Calculated with revTPSS in VASP, the effective electron mass, minimum direct gap and density of 7 crystals that contain tantalum are collected in the table below. The mean atomic mass is not a calculated result but follows from the formula.

\begin{tabular}{lrrrrr}
\hline
crystal & structure & mean atomic mass (u) & electron mass (mₑ) & minimum direct gap (eV) & density (g/cm³) \\
\hline
TaTl3Se4 & I-43m & 138.7 & 0.570 & 2.215 & 7.5 \\
Ba2Ta2O7 & Fd-3m & 68.1 & 0.799 & 1.210 & 7.6 \\
TaAgO3 & R-3c & 67.4 & 0.447 & 1.897 & 9.2 \\
Ca2Ta2O7 & Fd-3m & 50.4 & 0.710 & 2.355 & 6.4 \\
Na3TaS4 & I-43m & 47.3 & 1.241 & 2.291 & 3.5 \\
LiTaO3 & R-3 & 47.2 & 2.721 & 4.526 & 7.0 \\
Li2TaAsO6 & R-3 & 36.6 & 0.674 & 3.329 & 6.2 \\
\hline
\end{tabular}

Among these crystals, LiTaO3 has the largest minimum direct gap, at 4.526 eV, while Ba2Ta2O7 has the smallest, at 1.210 eV. In general, a larger minimum direct gap goes with a lower mean atomic mass in this table. An exception is TaTl3Se4 against Ba2Ta2O7: TaTl3Se4 has the larger minimum direct gap of the two (2.215 eV against 1.210 eV), yet its mean atomic mass of 138.7 u is higher than that of Ba2Ta2O7 (68.1 u).